Table of minimum direct gaps: crystals that contain nitrogen

The table below lists the minimum direct gaps of 10 crystals that contain nitrogen, calculated at the PBE level with CP2K. The crystal structures were relaxed beforehand with PBEsol. Mean atomic mass is included for reference. It is set by the formula and is not a calculated quantity.

| crystal | minimum direct gap (eV) | mean atomic mass (u) |
|---|---|---|
| AlGaPN (Pm) | 0.32 | 35 |
| AlIn3N4 (P3m1) | 0.34 | 53 |
| Sc3GaN4 (I4/mmm) | 0.55 | 33 |
| TiSnN2 (Ima2) | 1.17 | 49 |
| Y2ScInN4 (R3m) | 1.48 | 49 |
| Sc3GaN4 (R-3m) | 1.56 | 33 |
| GaAlN2 (R-3m) | 2.49 | 31 |
| Li4BN2Cl (P4/mmm) | 2.64 | 13 |
| ScAl3B2N6 (P1) | 2.72 | 19 |
| Al2B3N5 (R3m) | 3.68 | 16 |

The minimum direct gap ranges from 0.32 eV for AlGaPN to 3.68 eV for Al2B3N5. The data suggest that the minimum direct gap is generally smaller for crystals with a higher mean atomic mass. Y2ScInN4 and Sc3GaN4 (I4/mmm) are an exception: the mean atomic mass of Y2ScInN4 is higher (49 u against 33 u), but its minimum direct gap of 1.48 eV is larger than that of Sc3GaN4 (I4/mmm) (0.55 eV). Averaged over the 3 crystals that contain boron, the minimum direct gap is 3.01 eV. For the others the mean is 1.13 eV.